Sheets that contain selenium compared by layer spacing and mean nearest-neighbour distance

The table lists the layer spacing and mean nearest-neighbour distance of 9 sheets that contain selenium, calculated with PET-OMAD-S+D3(BJ) in UPET.

<table>
<tr><th>crystal</th><th>form</th><th>layer spacing (Å)</th><th>mean nearest-neighbour distance (Å)</th></tr>
<tr><td>BiSbTe2Se</td><td>2 layers</td><td>9.6627</td><td>2.963</td></tr>
<tr><td>Bi2TeSeS</td><td>2 layers</td><td>9.3080</td><td>2.861</td></tr>
<tr><td>SbAsTe2Se</td><td>3 layers</td><td>9.3928</td><td>2.852</td></tr>
<tr><td>Sb2TeSe2</td><td>turned 180°, Se over Te</td><td>9.4929</td><td>2.840</td></tr>
<tr><td>In2SeS</td><td>4 layers</td><td>7.9110</td><td>2.567</td></tr>
<tr><td>WMoSe4</td><td>3 layers</td><td>6.2200</td><td>2.506</td></tr>
<tr><td>W2SeS3</td><td>3 layers</td><td>5.9720</td><td>2.409</td></tr>
<tr><td>Al2SeS</td><td>2 layers</td><td>7.9745</td><td>2.369</td></tr>
<tr><td>SiSeS</td><td>parallel, Se over Se</td><td>5.7156</td><td>2.351</td></tr>
</table>

In this set, the mean nearest-neighbour distance is largest for BiSbTe2Se (2.963 Å) and smallest for SiSeS (2.351 Å). Crystals with a larger layer spacing tend to have a larger mean nearest-neighbour distance as well. Sb2TeSe2 runs against this trend: its layer spacing is larger than that of Bi2TeSeS (9.4929 Å against 9.3080 Å), yet its mean nearest-neighbour distance, at 2.840 Å, is smaller than the 2.861 Å of Bi2TeSeS. Likewise, the mean nearest-neighbour distance of Al2SeS is smaller than that of WMoSe4 (2.369 Å against 2.506 Å), even though Al2SeS has the larger layer spacing, 7.9745 Å compared with 6.2200 Å.